### Computed values for point defects in crystals that contain tin: outward shift of the neighbours, maximum gap near the Fermi level and maximum shift of a host atom

Below, the outward shift of the neighbours, maximum gap near the Fermi level and maximum shift of a host atom of 6 point defects in crystals that contain tin are shown. These values were obtained from GFN1-xTB calculations in tblite 0.8.0.

```
crystal	crystal structure	defect	mean outward shift of neighbours (Å)	max. gap near the Fermi level (eV)	max. shift of a host atom (Å)
Si7SnC8	Cm	Si vacancy (site 3 of 7), cell of 31 atoms	0.429	1.85	0.713
Si5SnC6	P3m1	C-on-Si antisite (site 1 of 5), cell of 36 atoms	-0.275	1.77	0.287
Si4SnC5	R3m	Sn-on-Si antisite (site 1 of 4), cell of 40 atoms	0.178	1.78	0.236
Si3SnC4	P-43m	Si vacancy, cell of 31 atoms	0.203	2.06	0.213
Si5Ge6Sn	Cm	Sn-on-Si antisite (site 4 of 5), cell of 36 atoms	0.173	0.33	0.183
Si2GeSnC4	Pm	Ge-on-Sn antisite, cell of 32 atoms	-0.114	1.81	0.136
```

Of all entries, the maximum gap near the Fermi level of the Si vacancy in Si3SnC4 is largest (2.06 eV). That of the Sn-on-Si antisite in Si5Ge6Sn is smallest (0.33 eV). A tendency is seen between maximum gap near the Fermi level and outward shift of the neighbours. Where the maximum gap near the Fermi level is larger, the outward shift of the neighbours is mostly larger too. One exception is the C-on-Si antisite in Si5SnC6 compared with the Sn-on-Si antisite in Si5Ge6Sn: the C-on-Si antisite in Si5SnC6 has the larger maximum gap near the Fermi level of the two (1.77 eV against 0.33 eV), yet its outward shift of the neighbours is smaller (-0.275 Å against 0.173 Å).